**Computed density of states near the Fermi level, degree of spin polarisation near the Fermi level and maximum atomic spin moment of crystals that contain manganese**

We report the density of states near the Fermi level, degree of spin polarisation near the Fermi level and maximum atomic spin moment of 11 crystals that contain manganese. All values were computed with PBE in VASP.

```
crystal	structure	DOS within 0.2 eV of the Fermi level (states/eV per atom)	degree of spin polarisation (%)	max. spin moment of an atom (μB)
Mn3GaN	Pm-3m	0.7	29.79	1.03
MnFe3B4	Pm	0.6	65.58	1.73
Mn7Co	Pmmm	1.2	7.96	2.02
MnFe3	Cmmm	1.0	45.09	2.27
Mn2FeCo2	I4/mmm	1.4	10.68	2.37
Mn3NiN	Pm-3m	0.8	0.43	2.75
MnCo3	P2/m	1.2	49.23	2.92
Mn2As	P-62m	0.9	69.64	3.05
TiMnBiAs	P3m1	0.7	6.86	3.31
MnFe3Pd4	I4/mmm	0.9	67.69	3.63
MnTl2CoBr6	P-3m1	0.7	61.80	4.32
```

The density of states near the Fermi level spans from 0.6 states/eV per atom for MnFe3B4 to 1.4 states/eV per atom for Mn2FeCo2. In this set, the density of states near the Fermi level does not follow the degree of spin polarisation near the Fermi level in any clear way. Averaged over the 4 crystals that contain cobalt, the density of states near the Fermi level is 1.1 states/eV per atom. The other crystals give a mean of 0.8 states/eV per atom.